This entry gives the calculated density of states near the Fermi level, work function and maximum atomic spin moment for 19 films that contain cobalt, obtained with WC in SIESTA. Before these calculations, a relaxation with PBEsol fixed the crystal structures.

| crystal | crystal structure | film | DOS within 0.2 eV of the Fermi level (states/eV per atom) | work function (eV) | max. spin moment of an atom (μB) |
|---|---|---|---|---|---|
| CoAg(11-20) | WC type | 9.3 Å | 1.18 | 4.1 | 1.8 |
| Mn2Fe2Co(100) | C2/m | 11.5 Å | 1.18 | 3.7 | 3.3 |
| GaCo3(0001) | P6_3/mmc | 8.1 Å | 1.23 | 4.7 | 1.6 |
| Co3Mo(0001) | P6_3/mmc | 4.0 Å | 1.27 | 4.8 | 0.8 |
| CoCu4(100) | C2/m | 3.7 Å | 0.87 | 4.8 | 1.8 |
| CoNi4(001) | C2/m | 5.2 Å | 1.53 | 4.4 | 1.7 |
| AlCoCu(110) | I4mm | 6.0 Å | 1.04 | 4.7 | 1.0 |
| Fe5CoNi4(110) | P2/m | 8.5 Å | 0.94 | 4.2 | 3.1 |
| Fe2CoPt(001) | Cmcm | 8.1 Å | 0.76 | 4.8 | 3.1 |
| CoNi(110) | P4/mmm | 5.1 Å | 1.57 | 4.7 | 1.9 |
| CoRh(10-10) | NiAs type | 6.8 Å | 1.42 | 4.9 | 1.9 |
| Co3Cu2Si4(110) | – | 11 Å, Cu at the surface | 0.54 | 4.4 | 0.5 |
| VAlCo2(110) | Heusler | 8.0 Å | 0.83 | 4.6 | 0.4 |
| CrAlCo2(110) | Heusler | 4.0 Å | 1.11 | 4.8 | 0.0 |
| Mn2Co3Ni3(111) | – | 8 Å, Co at the surface | 1.22 | 4.9 | 3.4 |
| CoCu(001) | P2/m | 6.1 Å | 1.00 | 5.0 | 1.7 |
| CoNi3B2(110) | Fmm2 | 7.2 Å | 0.89 | 4.7 | 1.1 |
| AlFeCo2(110) | Heusler | 8.0 Å | 0.71 | 4.6 | 2.8 |
| BaCo2As2(101) | I4/mmm | 3.7 Å | 0.99 | 4.0 | 0.9 |

The density of states near the Fermi level ranges from 0.54 states/eV per atom for Co3Cu2Si4(110) to 1.57 states/eV per atom for CoNi(110). The density of states near the Fermi level and the work function show no clear relation in this table. A mean density of states near the Fermi level of 0.86 states/eV per atom holds for the 4 crystals that contain copper, against 1.12 states/eV per atom for the rest.